Table of distance to the site's neighbours and change in volume per atom for carbon-doped crystals

The table below gives the distance to the site's neighbours and change in volume per atom for 20 carbon-doped crystals, all of them calculated with PET-OMAD-S in UPET.

```
crystal,crystal structure,defect,mean distance to neighbours (Å),change in volume (%)
SiGe,Pmm2,"C-doped, cell of 24 atoms",2.03,-5.253
MgSnAs2,R3m,"C-doped, cell of 28 atoms",2.09,-4.295
Si7Sn,P-43m,"C-doped, cell of 32 atoms",2.04,-3.844
Ge,R-3,"C-doped, cell of 32 atoms",2.07,-3.290
Si,Ia-3,"C-doped, cell of 64 atoms",1.97,-2.119
Ga5AsP2N2,R3m,"C-doped, cell of 30 atoms",2.06,-0.082
AlGa4P2N3,R3m,"C-doped, cell of 30 atoms",2.00,-0.053
MoN,P6_3mc,"C-doped, cell of 32 atoms",2.15,0.199
TaWN2,Pmm2,"C-doped, cell of 24 atoms",2.20,0.296
Hf2Ti3N5,I4/mmm,"C-doped, cell of 50 atoms",2.12,0.298
TaNbVN3,P3m1,"C-doped, cell of 24 atoms",2.15,0.383
TaNbN,P3m1,"C-doped, cell of 27 atoms",2.16,0.396
TaMoN,P4/nmm,"C-doped, cell of 24 atoms",2.17,0.400
Nb4N3,I4/mmm,"C-doped, cell of 35 atoms",2.15,0.402
InN,rock salt,"C-doped, cell of 32 atoms",2.32,0.592
Zr2HfN3,P-3m1,"C-doped, cell of 24 atoms",2.26,0.616
Zr2AlN,P6_3/mmc,"C-doped, cell of 32 atoms",2.26,0.647
Sc5InN6,P2/m,"C-doped, cell of 24 atoms",2.25,1.070
LuH2,fluorite,"C-doped, cell of 24 atoms",2.15,1.847
Ca4In2N,I4_1/amd,"C-doped, cell of 28 atoms",2.44,1.876
```

I observe a general tendency for the distance to the site's neighbours to be larger in crystals whose change in volume per atom is larger, with some exceptions. I find a departure from this tendency in C-doped AlGa4P2N3 and C-doped MgSnAs2. The change in volume per atom is -0.053 % for C-doped AlGa4P2N3 and -4.295 % for C-doped MgSnAs2, so it is larger for C-doped AlGa4P2N3, yet the distance to the site's neighbours of C-doped AlGa4P2N3, 2.00 Å, is smaller than the 2.09 Å of C-doped MgSnAs2. I find the largest distance to the site's neighbours for C-doped Ca4In2N (2.44 Å) and the smallest distance to the site's neighbours for C-doped Si (1.97 Å). Splitting the table, the 3 crystals that contain indium average 2.34 Å in distance to the site's neighbours, while the others average 2.12 Å.